Table of band gaps for crystals that contain hydrogen

Calculations with rev-vdW-DF2 in Quantum ESPRESSO yield the band gaps of the 10 crystals that contain hydrogen in the table. The mean atomic mass is not a result of the calculations but follows from the formula.

```
crystal              band gap (eV)  mean atomic mass (u)
WPH (P-6m2)                    0.0                 71.94
MgZnSn2H6 (Amm2)               0.0                 33.32
MgInH2N (P-6m2)                0.0                 31.03
InPbH2N (P-6m2)                0.0                 67.61
Sn2H2Se (C2/m)                 0.5                 63.68
PdAs6H12O4 (C2/m)              1.2                 27.48
SiH5CBrN2Cl2 (Pmm2)            1.3                 18.66
LiHO (P4/nmm)                  4.1                  7.98
MgAl2H8 (P-3m1)                4.5                  7.85
H2SO4 (P2_12_12_1)             6.0                 14.01
```

A larger band gap mostly goes with a lower mean atomic mass. The tendency does not hold for Sn2H2Se and MgInH2N: the band gap of Sn2H2Se is larger (0.5 eV against 0.0 eV), but its mean atomic mass, 63.68 u, is higher than that of MgInH2N, 31.03 u. The mean band gap is 3.8 eV for the 3 crystals that contain oxygen and 0.9 eV for all others.